Results for films that contain magnesium: electron affinity, minimum direct gap, mean nearest-neighbour distance and surface energy

I computed the electron affinity, minimum direct gap, mean nearest-neighbour distance and surface energy for 12 films that contain magnesium with PBE, using the unnamed code, and collect the results in the following table.

| crystal | crystal structure | film | electron affinity (eV) | minimum direct gap (eV) | mean nearest-neighbour distance (Å) | surface energy (J/m²) |
|---|---|---|---|---|---|---|
| MgWO4(010) | P2/c | 17.3 Å | 3.525 | 3.456 | 1.8759 | 0.5 |
| ScAlMgO4(11-20) | R3m | 4.9 Å | 2.125 | 3.323 | 1.9075 | 1.3 |
| MgZnSe2(11-20) | R3m | 4.1 Å | 3.386 | 2.727 | 2.4269 | 0.3 |
| MgTiO3(0001) | R-3 | 4.7 Å | 2.097 | 2.349 | 1.8218 | 1.7 |
| MgAlInO4(11-20) | R3m | 8.3 Å | 3.910 | 1.812 | 1.9271 | 1.1 |
| MgGeP2(010) | Pna2_1 | 4.1 Å | 4.135 | 1.587 | 2.3026 | 0.5 |
| MgZn3Cd2O6(10-10) | P31m | 5.1 Å | 4.329 | 1.440 | 1.9592 | 0.8 |
| Mg2ZnO3(001) | Immm | 9.1 Å | 3.037 | 1.349 | 2.0469 | 2.0 |
| MgSnO3(11-20) | R-3 | 8.0 Å | 5.407 | 1.337 | 2.0235 | 1.4 |
| MgZnCdO3(11-20) | P3m1 | 4.7 Å | 4.235 | 1.188 | 1.9414 | 1.2 |
| Mg2ZnCdO4(010) | Amm2 | 12.0 Å | 4.407 | 1.125 | 1.9825 | 0.9 |
| MgCdO2(10-10) | R-3m | 3.6 Å | 4.474 | 0.339 | 2.0887 | 1.2 |

The electron affinity is largest for MgSnO3(11-20), with 5.407 eV, and smallest for MgTiO3(0001), with 2.097 eV. The minimum direct gap and the electron affinity tend to move in opposite directions: where the minimum direct gap is larger, the electron affinity is mostly smaller. The tendency does not hold for MgWO4(010) and MgTiO3(0001): although the minimum direct gap of MgWO4(010) (3.456 eV) is larger than that of MgTiO3(0001) (2.349 eV), the electron affinity of MgWO4(010) (3.525 eV) is larger than that of MgTiO3(0001) (2.097 eV). Averaged over the 4 crystals that contain cadmium, the electron affinity is 4.361 eV. The remaining crystals average 3.453 eV. Although Mg2ZnO3(001) and MgSnO3(11-20) have nearly equal minimum direct gaps, 1.349 eV and 1.337 eV, their electron affinities of 3.037 eV and 5.407 eV are clearly different.